# Table of formation energy, volume per atom and net spin moment per atom for crystals that contain oxygen

All 11 crystals that contain oxygen in the table were calculated in VASP with r2SCAN, and the formation energy, volume per atom and net spin moment per atom given are the resulting values.

| crystal | structure | formation energy (eV/atom) | volume per atom (Å³) | net moment per atom (μB) |
|---|---|---|---|---|
| RuGe3O8 | Immm | −1.6856 | 9.7 | 0.167 |
| CdCo4O5 | I-4m2 | −1.1146 | 12.5 | 1.201 |
| Hf2TiVO8 | Pmm2 | −3.4107 | 12.5 | 0.083 |
| Ti2NbMoO8 | C222 | −2.8768 | 12.3 | 0.248 |
| TaV2MoO6 | R3 | −2.4112 | 10.7 | 0.299 |
| V2Mn2O7 | C2/m | −2.4620 | 12.4 | 0.909 |
| HfTi2VO8 | C222 | −3.2776 | 11.9 | 0.083 |
| RbV2SbO6 | I-42m | −2.0366 | 11.4 | 0.200 |
| FeO | rock salt | −1.2668 | 9.7 | 2.000 |
| AlFeBi2O6 | R3 | −1.8861 | 11.8 | 0.500 |
| HfVO4 | P2_12_12 | −3.2405 | 11.0 | 0.167 |

There is a general tendency here: where the formation energy is higher, the net spin moment per atom is usually larger as well. This does not hold for RuGe3O8 and V2Mn2O7. The formation energy of RuGe3O8 is higher (−1.6856 eV/atom against −2.4620 eV/atom), but its net spin moment per atom of 0.167 μB is smaller than the 0.909 μB of V2Mn2O7. Averaged over the 3 entries that contain hafnium, the net spin moment per atom comes to 0.111 μB, against 0.691 μB for the remaining crystals.